## Change in volume per atom, density of states near the Fermi level and distance to the site's neighbours of point defects in crystals that contain tantalum

Below are the calculated change in volume per atom, density of states near the Fermi level and distance to the site's neighbours of 6 point defects in crystals that contain tantalum. The calculations used PBE+D3(BJ) as implemented in VASP 6.6.1.

```
crystal     crystal structure                      defect  change in volume (%)  DOS within 0.4 eV of the Fermi level (states/eV per atom)  mean distance to neighbours (Å)
HfTaSe4                 P-6m2   I-doped, cell of 24 atoms                  1.87                                                      0.536                             2.92
TaNbSe2S2                P3m1                    5.56% As                  0.92                                                      0.564                             2.57
Ta2Se3S                  P3m1  Br-doped, cell of 24 atoms                  0.84                                                      0.543                             2.70
TaWS4                   P-6m2                    6.25% Cl                  0.32                                                      0.250                             2.54
TaMo3Se2S6                 Pm                    8.33% As                  0.22                                                      0.305                             2.59
Ta2W2TeSe7               P3m1   S-doped, cell of 36 atoms                 -0.38                                                      0.372                             2.43
```

Crystals with a larger change in volume per atom tend to have a larger distance to the site's neighbours as well, though not in every case. A departure from this pattern is seen for TaNbSe2S2 with 5.56% As and Br-doped Ta2Se3S. Their changes in volume per atom are 0.92 % and 0.84 %, so TaNbSe2S2 with 5.56% As has the larger change in volume per atom, but the distances to the site's neighbours are 2.57 Å and 2.70 Å, so the distance to the site's neighbours of TaNbSe2S2 with 5.56% As is smaller.